## Crystals of three elements compared by density and volume per atom

For 9 crystals of three elements, the following table gives the density and volume per atom as calculated with PET-MAD-S 1.6 in UPET 0.3.1. Unlike the other columns, the mean atomic mass needs no calculation: it comes straight from the formula.

```
crystal         mean atomic mass (u)  density (g/cm³)  volume per atom (Å³)
BaHgBi (P-6m2)                182.30            8.367                  36.2
Hg3Te2S (P3m1)                148.17            7.607                  32.3
Ba3WO6 (Fm-3m)                 69.18            6.630                  17.3
Ag2CO3 (C2/m)                  45.96            5.999                  12.7
CaHgF3 (R3c)                   59.53            5.984                  16.5
RbPbI3 (Cmcm)                 134.67            5.037                  44.4
Sc3InN4 (Pmm2)                 38.21            4.638                  13.7
Mg3ZnO4 (P3m1)                 25.29            3.544                  11.8
Li6SeC (P-6m2)                 16.58            2.068                  13.3
```

The volume per atom and the mean atomic mass mostly go up together in this table: a larger volume per atom usually comes with a higher mean atomic mass. Not every crystal fits, though. RbPbI3 has a larger volume per atom than BaHgBi (44.4 Å³ against 36.2 Å³), yet a lower mean atomic mass (134.67 u against 182.30 u).